For 14 crystals of three elements, the minimum direct gaps were computed at the optB88-vdW level with CP2K 2026.2. The table gives the results. Before these calculations, all structures were relaxed with a different method, r2SCAN. Mean atomic masses are taken from the formulas and do not depend on the calculations.

```
crystal             mean atomic mass (u)  minimum direct gap (eV)
ZnCdSe2 (P3m1)                     83.93                     0.58
ZnCdSe2 (Pmn2_1)                   83.93                     0.70
Cu3AsSe3 (R3c)                     71.78                     0.72
Zn2CdTe3 (P3m1)                   104.33                     0.72
ZnCdTe2 (Pmn2_1)                  108.25                     0.74
Cu4I3Cl (P-43m)                    83.79                     0.97
KHgS (C2/m)                        90.58                     1.07
CaCu2O2 (I4_1/amd)                 39.83                     1.53
Na3AsSe3 (R3c)                     54.40                     1.87
V2ZnO6 (C2/m)                      29.25                     2.24
SnSiO4 (P-42_1m)                   35.13                     2.25
SnSiO4 (Cc)                        35.13                     3.41
CsMgBr3 (P6_3/mmc)                 79.39                     4.09
Si2N2O (Cmc2_1)                    20.04                     5.01
```

The minimum direct gap and the mean atomic mass tend to move in opposite directions. Where the minimum direct gap is larger, the mean atomic mass is mostly lower. Compare ZnCdTe2 and ZnCdSe2 (P3m1): the minimum direct gap is 0.74 eV for ZnCdTe2 and 0.58 eV for ZnCdSe2 (P3m1), while the mean atomic mass is 108.25 u and 83.93 u. Against the tendency, the mean atomic mass of ZnCdTe2 is higher.